Gap between filled and empty levels and maximum atomic spin moment computed for a set of point defects in crystals that contain lithium

This table records the gap between filled and empty levels and maximum atomic spin moment obtained for 8 point defects in crystals that contain lithium. All values were calculated with HSE03 in VASP 6.6.1. The geometries had been relaxed with a different method, PBEsol, prior to these calculations.

| crystal | crystal structure | defect | gap between filled and empty levels (eV) | max. spin moment of an atom (μB) |
|---|---|---|---|---|
| Li2ZrF6 | P-31m | Cu interstitial, cell of 28 atoms | 1.088 | 0.191 |
| LiH2N | I-4 | H vacancy (site 1 of 2), cell of 63 atoms | 2.463 | 0.588 |
| Li6MgCl8 | Fm-3m | Cl vacancy (5-fold site), cell of 29 atoms | 0.912 | 0.056 |
| SrLiTiH6 | F-43m | V-doped, cell of 36 atoms | 1.076 | 1.870 |
| LiAg3I4 | P-43m | Cd-doped, cell of 32 atoms | 0.000 | 0.215 |
| Li2MnO2 | P-3m1 | 25% N | 0.000 | 4.533 |
| Li3MnO2F2 | Cmmm | Pt-doped, cell of 32 atoms | 0.278 | 3.717 |
| Li3P | P6_3/mmc | Si-doped, +2% biaxial strain in the (0001) plane, cell of 72 atoms | 0.224 | 0.157 |

Comparing maximum atomic spin moment with gap between filled and empty levels for these crystals gave no clear tendency in either direction.